Using VASP 6.6.1 with PBEsol, I obtained band gap, Debye temperature and elastic constant C12 for 6 crystals that contain sulfur. These are listed in the table.

```
crystal	structure	band gap (eV)	elastic Debye temperature (K)	C12 (GPa)
WTeS	F-43m	0.000	152	63.4
Rb4SnS4	P-43m	2.034	162	9.3
CsLaS2	R-3m	2.341	234	24.1
AlGaHgS4	I-4	1.790	265	28.2
ZnS	rock salt	0.000	415	69.3
ZrS	WC type	0.000	511	98.0
```

Sorting by elastic constant C12 shows a tendency: the crystals with a higher elastic constant C12 mostly have a smaller band gap. CsLaS2 and Rb4SnS4 are an exception. CsLaS2 has the higher elastic constant C12 (24.1 GPa against 9.3 GPa). Yet its band gap is larger, at 2.341 eV against 2.034 eV.